Using UPET 0.3.1 and PET-OMat-S, we obtained the volume per atom and density of 10 crystals of space group P2/m, listed in the table that follows. The mean atomic mass listed alongside is simply derived from each formula.

| crystal | volume per atom (Å³) | density (g/cm³) | mean atomic mass (u) |
|---|---|---|---|
| SiGe3O8 | 9.317 | 5.55 | 31 |
| Co3Ni4Cu | 10.929 | 9.02 | 59 |
| YAl2InN4 | 11.088 | 5.87 | 39 |
| LiFe2AgO4 | 12.322 | 4.89 | 36 |
| Al3Cu2Ru5 | 13.304 | 8.90 | 71 |
| RhRu | 13.904 | 12.18 | 102 |
| ReMoO6 | 15.180 | 5.17 | 47 |
| La2Fe3Ru3Si4 | 15.924 | 7.48 | 72 |
| Cu3AuGe4 | 17.021 | 8.27 | 85 |
| GaInTeSe | 26.455 | 6.14 | 98 |

- GaInTeSe has the largest volume per atom in the table, at 26.455 Å³, and SiGe3O8 has the smallest volume per atom, at 9.317 Å³.
- On the whole, the volume per atom rises with the mean atomic mass.
- Co3Ni4Cu and LiFe2AgO4 run against this pattern. Co3Ni4Cu has the higher mean atomic mass (59 u vs. 36 u), and still its volume per atom, 10.929 Å³, is smaller than the 12.322 Å³ found for LiFe2AgO4.